Crystals that contain indium: volume per atom and density

This log entry collects the volume per atom and density of 7 crystals that contain indium, calculated at the r2SCAN+D4 level in the unnamed plane-wave code. For reference, the mean atomic mass is read off the formula rather than calculated.

| crystal | structure | volume per atom (Å³) | mean atomic mass (u) | density (g/cm³) |
|---|---|---|---|---|
| AlInCu2O5 | P6_3/mmc | 11.1 | 38.77 | 5.78 |
| InGaZnO4 | Imma | 11.4 | 44.85 | 6.52 |
| AlIn3As2P2 | R3m | 25.4 | 72.90 | 4.76 |
| InCuSe2 | I-42d | 24.3 | 84.08 | 5.75 |
| In5Sb2P3 | R3m | 29.0 | 91.05 | 5.21 |
| GaIn3Sb4 | Pmm2 | 33.1 | 112.65 | 5.65 |
| InSb | zinc blende | 34.8 | 118.29 | 5.64 |

Of all entries, InSb comes out with the largest volume per atom (34.8 Å³) and AlInCu2O5 with the smallest volume per atom (11.1 Å³). Sorting by volume per atom roughly sorts by mean atomic mass as well, with a larger volume per atom usually meaning a higher mean atomic mass. Not every pair follows the tendency. The volume per atom of AlIn3As2P2 is larger than that of InCuSe2 (25.4 Å³ versus 24.3 Å³), while its mean atomic mass of 72.90 u is lower than the 84.08 u of InCuSe2. Among the 3 crystals that contain antimony, the mean volume per atom comes to 32.3 Å³, while the others have a mean of 18.1 Å³.